# Computed lattice parameter b, lattice parameter c, volume per atom and lattice thermal conductivity at 300 K of selected crystals of space group Pmmm

This table covers 8 crystals of space group Pmmm. For each of them it gives the lattice parameter b, lattice parameter c, volume per atom and lattice thermal conductivity at 300 K. The values come from r2SCAN calculations run in the unnamed code.

| crystal | b (Å) | c (Å) | volume per atom (Å³) | lattice thermal conductivity at 300 K (W/(m K)) |
|---|---|---|---|---|
| Si3GeO8 | 5.9893 | 6.018 | 8.2 | 49.96 |
| SiGe3O8 | 6.1431 | 6.180 | 8.9 | 37.63 |
| SiGeO4 | 6.0794 | 6.096 | 8.6 | 37.49 |
| TiGe3O8 | 6.3167 | 6.336 | 9.6 | 26.23 |
| Ge3SnO8 | 6.3545 | 6.403 | 10.0 | 24.94 |
| GeSn3O8 | 6.5869 | 6.654 | 11.4 | 20.82 |
| GeSnO4 | 6.4918 | 6.537 | 10.8 | 15.46 |
| Hf3GeO8 | 6.6802 | 6.761 | 11.8 | 10.90 |

The table shows a tendency. A larger volume per atom usually comes with a lower lattice thermal conductivity at 300 K. SiGe3O8 and SiGeO4 go against this tendency. SiGe3O8 has the larger volume per atom, 8.9 Å³ against 8.6 Å³. Yet its lattice thermal conductivity at 300 K is higher, 37.63 W/(m K) against 37.49 W/(m K).